For 13 crystals of space group P4/mmm, the table gives Fermi velocity and density of states near the Fermi level as calculated with WC in GPAW. All structures had first been relaxed, using PBEsol. The mean atomic mass follows directly from each formula.

| crystal | mean Fermi velocity (×10⁵ m/s) | mean atomic mass (u) | DOS within 0.2 eV of the Fermi level (states/eV per atom) |
|---|---|---|---|
| AlGaRu2 | 4.569 | 74.71 | 0.848 |
| Hf2VRu | 3.542 | 127.25 | 1.281 |
| TaCo2Rh | 3.160 | 100.43 | 0.820 |
| Ga2SbP | 8.189 | 73.05 | 0.533 |
| Ti3Co | 2.311 | 50.63 | 1.188 |
| Hf2VCo | 2.962 | 116.71 | 1.122 |
| Fe3Co | 2.836 | 56.62 | 0.714 |
| TiNiSi2 | 4.080 | 40.68 | 0.478 |
| Al2SbP | 6.096 | 51.67 | 0.477 |
| TaVP2 | 3.698 | 73.46 | 0.944 |
| HgGeTeS | 7.100 | 108.22 | 0.254 |
| Al3Co | 5.751 | 34.97 | 0.451 |
| In2SbP | 7.562 | 95.59 | 0.571 |

At 8.189 ×10⁵ m/s, the Fermi velocity of Ga2SbP is the highest in the table. At 2.311 ×10⁵ m/s, that of Ti3Co is the lowest. A higher Fermi velocity tends to go with a lower density of states near the Fermi level. Compare Hf2VRu with Fe3Co: Fermi velocity 3.542 ×10⁵ m/s against 2.836 ×10⁵ m/s, density of states near the Fermi level 1.281 states/eV per atom against 0.714 states/eV per atom. The Fermi velocity of Hf2VRu is higher, and still its density of states near the Fermi level is higher. Likewise, Ga2SbP combines a higher Fermi velocity than Al3Co (8.189 ×10⁵ m/s against 5.751 ×10⁵ m/s) with a higher density of states near the Fermi level (0.533 states/eV per atom against 0.451 states/eV per atom). The series Al2SbP 6.096 ×10⁵ m/s, Ga2SbP 8.189 ×10⁵ m/s, In2SbP 7.562 ×10⁵ m/s replaces one element by the next in its group, yet the Fermi velocity follows no single direction. For the 3 crystals that contain antimony, the mean Fermi velocity is 7.282 ×10⁵ m/s. For the rest it is 4.001 ×10⁵ m/s.